This page gives calculated maximum zone-centre phonon frequency without LO shift, volume per atom and minimum optical phonon frequency for 13 crystals that contain sodium. The calculations were done in MACE 0.3.16 at the MACE-MPA-0+D3(BJ) level. The mean atomic mass is simply derived from the formula, so it does not depend on the calculations.

| crystal | max. phonon at Γ, no LO shift (cm⁻¹) | volume per atom (Å³) | min. optical phonon at Γ (cm⁻¹) | mean atomic mass (u) |
|---|---|---|---|---|
| NaHfTiBiO6 (F-43m) | 880 | 12.610 | −246.99 | 55.43 |
| NaScHf2O6 (I-42m) | 832 | 12.345 | −239.82 | 52.09 |
| NaLaZr2O6 (P4/mmm) | 789 | 14.147 | −91.45 | 44.03 |
| K2NaNb3Se9 (P3m1) | 279 | 26.351 | −58.38 | 72.71 |
| NaHf2BiO6 (P4mm) | 788 | 14.085 | −40.21 | 68.49 |
| NaZr2BiO6 (P4mm) | 748 | 14.752 | −39.24 | 51.04 |
| Na2ZnPbO4 (C222_1) | 586 | 15.843 | 40.08 | 47.82 |
| NaLiTaNbS6 (R3) | 448 | 19.839 | 49.87 | 49.61 |
| Na2ZnSnO4 (C222_1) | 646 | 15.017 | 54.14 | 36.76 |
| Na2MgSn (P6_3/mmc) | 233 | 26.011 | 54.57 | 47.25 |
| NaLaTi2O6 (P4/mmm) | 805 | 11.743 | 56.54 | 35.36 |
| NaTiCuN2 (P-4m2) | 507 | 13.827 | 109.90 | 32.48 |
| NaCrO2 (R-3m) | 513 | 10.588 | 181.80 | 26.75 |

There is a rough trend that the volume per atom is smaller where the maximum zone-centre phonon frequency without LO shift is higher. NaLaZr2O6 and NaCrO2 go the other way. Although the maximum zone-centre phonon frequency without LO shift of NaLaZr2O6 (789 cm⁻¹) is higher than that of NaCrO2 (513 cm⁻¹), the volume per atom of NaLaZr2O6 (14.147 Å³) is larger than that of NaCrO2 (10.588 Å³). Likewise, NaZr2BiO6 has the higher maximum zone-centre phonon frequency without LO shift when set against NaTiCuN2 (748 cm⁻¹ and 507 cm⁻¹), yet its volume per atom is larger, with 14.752 Å³ for NaZr2BiO6 and 13.827 Å³ for NaTiCuN2.

The table lists imaginary phonon frequencies as negative values. Any of those means this form of the structure is not stable.